### Ionisation energy and band gap for a set of films that contain selenium

For 15 films that contain selenium, we calculated the ionisation energy and band gap with PBE0@PBE as implemented in GPAW 26.7.0. Before these calculations, the structures were relaxed with PBEsol, which is a different method.

```
crystal            crystal structure    film  ionisation energy (eV)  band gap (eV)
Bi2SeO2(101)                  I4/mmm  11.1 Å                     5.5          2.768
MgZn2SeS2(11-20)                P3m1   5.9 Å                     7.1          4.304
Mg2Zn2SeS3(11-20)               P3m1   5.9 Å                     7.1          4.480
MgZnSe2(11-20)                  P3m1   8.2 Å                     7.1          4.112
CsBSe3(001)                   P2_1/c  11.8 Å                     5.6          3.314
Zn2Cd2TeSe3(010)                  Cm   4.2 Å                     6.8          3.967
CdSe(110)                zinc blende  10.8 Å                     6.6          2.750
ZnHgSeS(11-20)                   R3m   6.1 Å                     6.7          2.942
Ga2Se3(010)                       Cc  11.7 Å                     6.3          2.896
Mg6Te5Se(10-10)                P-3m1   3.6 Å                     5.3          1.949
Zn2SeS(11-20)                    R3m   7.8 Å                     7.0          3.978
CsGaSe3(010)                  P2_1/c  19.2 Å                     5.3          3.522
ZnSe2(110)                      Pa-3   4.4 Å                     6.3          2.709
Pb3Te2Se(110)                 I4/mmm   9.5 Å                     5.0          1.718
Na2CdSnSe4(010)                 C2/m   8.0 Å                     6.4          3.075
```

There is a tendency for the band gap to be larger where the ionisation energy is higher. CdSe(110) and CsGaSe3(010) run against this tendency. CdSe(110) has the higher ionisation energy of the two (6.6 eV against 5.3 eV), yet its band gap is smaller (2.750 eV against 3.522 eV). The largest band gap in the table belongs to Mg2Zn2SeS3(11-20), at 4.480 eV, and the smallest band gap to Pb3Te2Se(110), at 1.718 eV. The 7 crystals that contain zinc have a mean band gap of 3.785 eV, compared with 2.749 eV for the others.